Table of density, maximum atomic spin moment and volume per atom, crystals of four elements

Calculated values (SOGGA, VASP 6.6.1) of the density, maximum atomic spin moment and volume per atom are tabulated for 6 crystals of four elements. The column of mean atomic mass was obtained from the formula alone.

| crystal | structure | mean atomic mass (u) | density (g/cm³) | max. spin moment of an atom (μB) | volume per atom (Å³) |
|---|---|---|---|---|---|
| Mn3Ni7PdPt | Pmmm | 73.10 | 10.50 | 3.266 | 11.6 |
| TiMnCo4Sn2 | P4/nmm | 71.99 | 9.12 | 3.244 | 13.1 |
| TiMnCo4Sn2 | P4/mmm | 71.99 | 9.11 | 3.264 | 13.1 |
| Ba2LuRuO6 | Fm-3m | 64.67 | 7.75 | 1.835 | 13.9 |
| BaWMoO6 | P312 | 57.01 | 6.27 | 1.403 | 15.1 |
| CoCu2GeSe4 | I-42m | 71.82 | 5.87 | 1.729 | 20.3 |

The maximum atomic spin moment of Mn3Ni7PdPt, 3.266 μB, is the largest maximum atomic spin moment in the table. At the other end stands BaWMoO6 with 1.403 μB. Where the volume per atom is larger, the maximum atomic spin moment is mostly smaller. CoCu2GeSe4 and BaWMoO6 run against this. CoCu2GeSe4 has the larger volume per atom (20.3 Å³ against 15.1 Å³), but its maximum atomic spin moment, 1.729 μB, is larger than the 1.403 μB of BaWMoO6. Mean maximum atomic spin moment: 3.258 μB for the 3 crystals that contain manganese, 1.656 μB for all others.